For 12 crystals that contain niobium, the following table gives the elastic constant C44, bulk modulus and longitudinal speed of sound as calculated with MACE-MPA-0 in MACE 0.3.16.

```
crystal              C44 (GPa)  bulk modulus (GPa)  longitudinal speed of sound (km/s)
ZrNbPb2O6 (Fm-3m)         29.2              157.48                                 5.2
NbAlCoCu (P4mm)           96.8              162.28                                 5.9
Rb2TaNbO6 (Fm-3m)        101.8              168.71                                 7.0
Ta3Nb3As4C2 (P-3m1)       50.6              175.93                                 4.8
KLaNb2O6 (P4/mmm)         46.5              176.07                                 6.8
TiNbN2 (P3m1)             55.2              223.90                                 7.3
Nb2CoIr (P4/mmm)          67.2              225.01                                 5.2
NbO (Pm-3m)               67.8              246.46                                 7.3
NbRh3 (Cu3Au type)       158.1              264.86                                 6.3
HfNbCN (P3m1)            128.6              269.45                                 6.7
HfNbO4 (R-3m)            154.7              273.33                                 6.8
HfNbCN (P4/mmm)          123.3              307.96                                 7.0
```

The elastic constant C44 is highest for NbRh3, at 158.1 GPa, and lowest for ZrNbPb2O6, at 29.2 GPa. Crystals with a higher bulk modulus tend to have a higher elastic constant C44 as well, though the relation is not strict.

An exception is KLaNb2O6: its bulk modulus of 176.07 GPa is higher than that of NbAlCoCu (162.28 GPa), while its elastic constant C44 of 46.5 GPa is lower than that of NbAlCoCu (96.8 GPa). For the crystals that contain hafnium, 3 in number, the mean elastic constant C44 is 135.5 GPa, while the remaining crystals average 74.8 GPa.